Table of mean nearest-neighbour distance and density for crystals that contain carbon

For 7 crystals that contain carbon, the mean nearest-neighbour distance and density were calculated with PBE in VASP and are given in the table.

| crystal | structure | mean nearest-neighbour distance (Å) | density (g/cm³) |
|---|---|---|---|
| ZrTaC2 | P-4m2 | 2.121 | 8.1 |
| Hf2C | rutile | 2.282 | 12.4 |
| Si3GeSnC3 | P3m1 | 1.968 | 4.5 |
| Si11C | Pm | 2.211 | 2.4 |
| Hf3C2 | R3m | 2.250 | 12.3 |
| ZrTa6SiC4 | P-6m2 | 2.321 | 12.6 |
| Ta3Si4Ge2C5 | Cm | 2.028 | 7.4 |

On the whole, sorting by mean nearest-neighbour distance also sorts by density, with some departures. The tendency fails for Si11C and Ta3Si4Ge2C5. Although Si11C has the larger mean nearest-neighbour distance (2.211 Å against 2.028 Å), its density is lower (2.4 g/cm³ against 7.4 g/cm³). Mean nearest-neighbour distance ranges from 1.968 Å for Si3GeSnC3 to 2.321 Å for ZrTa6SiC4.